For 16 crystals that contain tellurium, VASP calculations at the r2SCAN level give the formation energy, density and mean nearest-neighbour distance shown below.

```
crystal	structure	formation energy (eV/atom)	density (g/cm³)	mean nearest-neighbour distance (Å)
Cu4SiSnTe6	Cm	-0.1433	5.90	2.569
GaBi2SbTe6	Cm	-0.0010	6.82	2.877
Ag2GePbTe4	Ama2	-0.1669	6.58	2.703
Cd4TeS3	Pm-3m	-0.5498	6.22	2.821
Ag4TeSe2S3	C2/m	-0.0516	6.64	2.661
K2Ga2TeSO2	Pmm2	-1.2302	3.69	2.235
Mg6Te4SeS	C222	-1.1964	3.51	2.649
Sc2Zr4GaTe2	Amm2	-0.7575	6.61	2.850
MgCd5Te6	C2/m	-0.4863	6.62	2.930
Sn4TeSeS2	Pmmm	-0.3120	5.67	2.978
MnCdTe2	P-3m1	-0.4471	6.55	2.967
Ga3CuAsPTe2	I2_12_12_1	-0.3902	5.42	2.460
BaSrTi2Te6	P-6m2	-1.1874	5.63	2.983
MgHg3Te4	Pm	-0.3954	6.72	2.822
Sc2CdTe4	I-4	-0.9754	4.51	2.808
Ag4TeSe5	I4/m	-0.0766	7.25	2.743
```

The highest formation energy belongs to GaBi2SbTe6 (-0.0010 eV/atom), the lowest to K2Ga2TeSO2 (-1.2302 eV/atom). The density is mostly higher where the formation energy is higher. Cu4SiSnTe6 and MgCd5Te6 break the pattern. The formation energy of Cu4SiSnTe6 is higher (-0.1433 eV/atom against -0.4863 eV/atom), but its density is lower (5.90 g/cm³ against 6.62 g/cm³). Another exception: Sn4TeSeS2 has a higher formation energy than Sc2Zr4GaTe2 (-0.3120 eV/atom against -0.7575 eV/atom) and still a lower density (5.67 g/cm³ against 6.61 g/cm³). Formation energy barely separates Mg6Te4SeS from BaSrTi2Te6 (-1.1964 eV/atom, -1.1874 eV/atom). Density does: 3.51 g/cm³ against 5.63 g/cm³. For the 3 crystals that contain silver, the mean formation energy comes to -0.0984 eV/atom. The remaining crystals give -0.6209 eV/atom.